### Bromine-doped crystals that contain sulfur: substitution energy and distance to the site's neighbours

For 7 bromine-doped crystals that contain sulfur we have calculated the substitution energy and distance to the site's neighbours with PBE+D3(BJ), using VASP 6.6.1, and the results are collected in the following table.

```
crystal    crystal structure                                                                defect  substitution energy (eV)  mean distance to neighbours (Å)
TiSeS                   P3m1                                            Br-doped, cell of 36 atoms                    -0.493                            2.626
NbW3S8                  Pmm2                                            Br-doped, cell of 24 atoms                    -0.001                            2.603
TiSnSeS3                P3m1                                            Br-doped, cell of 24 atoms                    -0.666                            2.685
Al4TeSe2S               P3m1                                            Br-doped, cell of 32 atoms                     0.676                            2.722
W3MoS8                  Pmm2                                            Br-doped, cell of 24 atoms                     1.927                            2.634
TiSnS4                 P-3m1  Br-doped, −1.2% biaxial strain in the (0001) plane, cell of 24 atoms                    -0.374                            2.668
W2Se3S                  P3m1                                            Br-doped, cell of 24 atoms                     1.842                            2.630
```

Of all the crystals in the table, Br-doped Al4TeSe2S has the largest distance to the site's neighbours, 2.722 Å, and Br-doped NbW3S8 the smallest, 2.603 Å. For the crystals at hand, the substitution energy does not follow the distance to the site's neighbours in any recognisable way.

The distance to the site's neighbours of Br-doped TiSeS (2.626 Å) is close to that of Br-doped W2Se3S (2.630 Å). Their substitution energy, however, differs clearly, -0.493 eV against 1.842 eV. Averaged over the 3 crystals that contain tungsten, the distance to the site's neighbours comes to 2.622 Å, compared with 2.675 Å for the rest. Here the defects carry no charge, and atoms added or removed are exchanged with the pure elements.